### Sheets that contain platinum: mean nearest-neighbour distance and band gap

For this exercise I calculated the mean nearest-neighbour distance and band gap of 6 sheets that contain platinum with WC, running SIESTA, and collected the results in the table below.

\begin{tabular}{lrr}
\hline
crystal & mean nearest-neighbour distance (Å) & band gap (eV) \\
\hline
Pt2SnS6 & 2.419 & 1.977 \\
PtS2 & 2.395 & 1.795 \\
PtSeS & 2.446 & 1.471 \\
PtSnS4 & 2.431 & 1.200 \\
PtSnSe4 & 2.569 & 0.816 \\
PtSnTe4 & 2.756 & 0.000 \\
\hline
\end{tabular}

Of all entries, Pt2SnS6 has the largest band gap, at 1.977 eV, and PtSnTe4 the smallest, at 0.000 eV. I see a tendency for band gap and mean nearest-neighbour distance to move in opposite directions, with some exceptions. There are exceptions, such as Pt2SnS6 and PtS2: Pt2SnS6 has the larger band gap (1.977 eV against 1.795 eV), yet its mean nearest-neighbour distance is larger (2.419 Å against 2.395 Å).